# Crystals that contain nitrogen: Debye temperature and longitudinal speed of sound

The table lists the Debye temperature and longitudinal speed of sound of 14 crystals that contain nitrogen, calculated with GFN1-xTB in tblite.

```
crystal,structure,elastic Debye temperature (K),longitudinal speed of sound (km/s)
B4P3N,P-43m,1096.07,11.643
Ti4C3N,Pm-3m,799.60,9.293
Ti3CN2,Immm,735.85,8.662
Ti3CN2,C2/c,735.52,8.652
Ti2VCN2,C2,728.53,8.247
Ti3CN2,P-3m1,719.70,8.559
TiVCN,P4/mmm,700.19,8.088
TiN,rock salt,676.80,8.130
HfTi3CN3,P4mm,601.78,6.930
ZrTi5C2N2,C2,558.93,7.500
ScGa5N6,R3,403.67,5.421
Ga3InAsN3,P3m1,308.07,4.620
In4AsP2N,P-42m,224.79,4.152
In4AsN3,P-43m,200.28,3.841
```

Among these crystals, B4P3N has the highest longitudinal speed of sound (11.643 km/s) and In4AsN3 the lowest longitudinal speed of sound (3.841 km/s). A higher longitudinal speed of sound is, for most entries, accompanied by a higher Debye temperature. This does not apply to every pair. Ti3CN2 (P-3m1) has a higher longitudinal speed of sound than Ti2VCN2 (8.559 km/s and 8.247 km/s) and nevertheless a lower Debye temperature (719.70 K and 728.53 K). Among the entries, 3 crystals contain indium. Their mean longitudinal speed of sound is 4.204 km/s, against 8.284 km/s for the rest of the table.